## Table of band gap and layer spacing for sheets that contain oxygen

This table covers 6 sheets that contain oxygen. For each of them it gives the band gap and layer spacing. The values come from optB88-vdW calculations run in SIESTA 5.4.2.

```
crystal                    form  band gap (eV)  layer spacing (Å)
FeClO                  3 layers            0.0              7.861
MoO3                   2 layers            1.5              7.055
SnO                    2 layers            2.0              6.073
GaInO2   turned 180°, O over In            0.0              5.883
SnO2                   3 layers            1.7              4.499
FeCoO4                 2 layers            0.0              4.350
```

The layer spacing ranges from 4.350 Å for FeCoO4 to 7.861 Å for FeClO. Sorting the crystals by band gap does not put them in any clear order of layer spacing.